### The density of states near the Fermi level, defect formation energy and outward shift of the neighbours of point defects in crystals that contain carbon, as calculated

For 7 point defects in crystals that contain carbon, the density of states near the Fermi level, defect formation energy and outward shift of the neighbours were calculated with PBEsol, using the unnamed code, and are collected in the following table.

| crystal | crystal structure | defect | DOS within 0.4 eV of the Fermi level (states/eV per atom) | defect formation energy (eV) | mean outward shift of neighbours (Å) |
|---|---|---|---|---|---|
| Ge2Sn3C | P3m1 | Sn vacancy (next to 1 C), cell of 23 atoms | 0.331 | 1.8 | -0.11 |
| Si3Ge2SnC2 | P3m1 | C vacancy (next to 3 Si and 1 Sn), cell of 31 atoms | 0.189 | -0.1 | -0.06 |
| TiTaC | Imma | C vacancy (next to 2 Ta and 4 Ti), cell of 23 atoms | 0.690 | 2.7 | 0.02 |
| Hf2CN | R-3m | N-on-C antisite, cell of 52 atoms | 0.222 | -1.7 | 0.01 |
| NbW2Mo2C5 | P3m1 | W-on-Nb antisite, cell of 40 atoms | 0.298 | 0.0 | -0.03 |
| TaNbVC3 | C2/m | C vacancy (next to 2 Nb, 1 Ta and 3 V), cell of 23 atoms | 0.410 | -0.1 | 0.08 |
| Ti5Al2C3 | R-3m | C vacancy (site 1 of 2), cell of 39 atoms | 0.413 | 2.4 | 0.06 |

Where the density of states near the Fermi level is higher, the defect formation energy is mostly higher too. An exception is seen with the C vacancy in TaNbVC3 and the W-on-Nb antisite in NbW2Mo2C5: the C vacancy in TaNbVC3 has the higher density of states near the Fermi level (0.410 states/eV per atom against 0.298 states/eV per atom), yet its defect formation energy (-0.1 eV) is lower than that of the W-on-Nb antisite in NbW2Mo2C5 (0.0 eV). The highest density of states near the Fermi level in the table is found for the C vacancy in TiTaC (0.690 states/eV per atom), and the lowest for the C vacancy in Si3Ge2SnC2 (0.189 states/eV per atom). Although their densities of states near the Fermi level are nearly the same, 0.410 states/eV per atom for the C vacancy in TaNbVC3 and 0.413 states/eV per atom for the C vacancy in Ti5Al2C3, the two differ clearly in defect formation energy: -0.1 eV for the C vacancy in TaNbVC3, 2.4 eV for the C vacancy in Ti5Al2C3.

The defect energies are for neutral defects, with atoms exchanged with the pure elements.